### Minimum direct gap and formation energy of crystals that contain oxygen

For 18 crystals that contain oxygen, the minimum direct gap and formation energy were calculated with PBEsol, using GPAW. The results are gathered in the table below. We should keep in mind that the mean atomic mass is taken from the formula. It is not a calculated result.

```
crystal     structure  mean atomic mass (u)  minimum direct gap (eV)  formation energy (eV/atom)
Mg3ZnO4          Cmmm                 25.29                     3.36                      -2.420
Mg3ZnO4        P4/mmm                 25.29                     3.52                      -2.420
Ti2N2O             Cc                 27.95                     1.42                      -1.920
Si2SnO6          C222                 30.10                     3.29                      -2.267
TiMnO3            R3c                 30.16                     0.85                      -2.350
BaSc2ZrO6         R32                 41.45                     3.02                      -3.260
MnCdO3         I4/mcm                 43.07                     0.28                      -1.371
Zr3SnO8           R-3                 43.36                     3.63                      -2.959
Zr2HfTiO8        P2/m                 44.73                     1.78                      -3.322
ZrGe2SnO6        I4mm                 45.12                     2.50                      -1.794
TaVSb2O10        Amm2                 45.39                     1.38                      -1.808
Zr3HfO8            Pm                 48.35                     4.37                      -3.535
HfTiO4       P2_12_12                 48.39                     2.74                      -3.282
ZrHfO4           R-3m                 55.62                     3.62                      -3.507
KLaNbBiO6       F-43m                 57.59                     0.55                      -2.252
BaSrZrHfO6       Pmmm                 59.07                     3.44                      -3.374
CsLaSn2O6      P4/mmm                 60.52                     1.42                      -2.156
Ag2TeO3          C2/m                 65.22                     0.91                      -0.479
```

Crystals with a higher formation energy tend to have a smaller minimum direct gap. We should not read too much into this tendency. For ZrGe2SnO6 the formation energy is -1.794 eV/atom and for TiMnO3 it is -2.350 eV/atom, so ZrGe2SnO6 has the higher formation energy. Its minimum direct gap, however, is larger, at 2.50 eV against 0.85 eV. Likewise, Mg3ZnO4 (Cmmm) has a higher formation energy than Zr2HfTiO8 (-2.420 eV/atom and -3.322 eV/atom), and still its minimum direct gap is larger, at 3.36 eV for Mg3ZnO4 (Cmmm) and 1.78 eV for Zr2HfTiO8. The mean formation energy is -3.404 eV/atom for the 5 crystals that contain hafnium, and -2.112 eV/atom for those that do not.